HSE06@PBE calculations in GPAW supply the ionisation energy and minimum direct gap for the 11 films that contain bromine of this table. Before these calculations, the structures had been relaxed with PBE.

| crystal | crystal structure | film | ionisation energy (eV) | minimum direct gap (eV) |
|---|---|---|---|---|
| Ca2BrF3(111) | – | 13 Å, Br at the surface | 8.341 | 5.41 |
| Cs2PtBr6(110) | – | 8 Å, Br at the surface | 7.230 | 2.75 |
| Ag3BrCl2(100) | Immm | 8.0 Å | 6.900 | 2.56 |
| Ag2BrCl(11-20) | R-3m | 8.1 Å | 6.841 | 2.48 |
| Cs2PtBr4F2(110) | – | 8 Å, F at the surface | 6.833 | 2.93 |
| KBr(001) | rock salt | 16.8 Å | 6.584 | 5.25 |
| AgBr(001) | rock salt | 11.7 Å | 6.522 | 3.48 |
| Cs2PtI2Br4(110) | – | 8 Å, I at the surface | 6.367 | 1.88 |
| Cs2BrCl(10-10) | R-3m | 4.4 Å | 6.037 | 4.43 |
| CsTlBrCl(110) | P4mm | 13.7 Å | 5.769 | 4.09 |
| WSBr(001) | F-43m | 15.1 Å | 4.875 | 1.42 |

The highest ionisation energy is found for Ca2BrF3(111) and the lowest for WSBr(001), with 8.341 eV and 4.875 eV. The minimum direct gap and the ionisation energy vary here without a clear connection.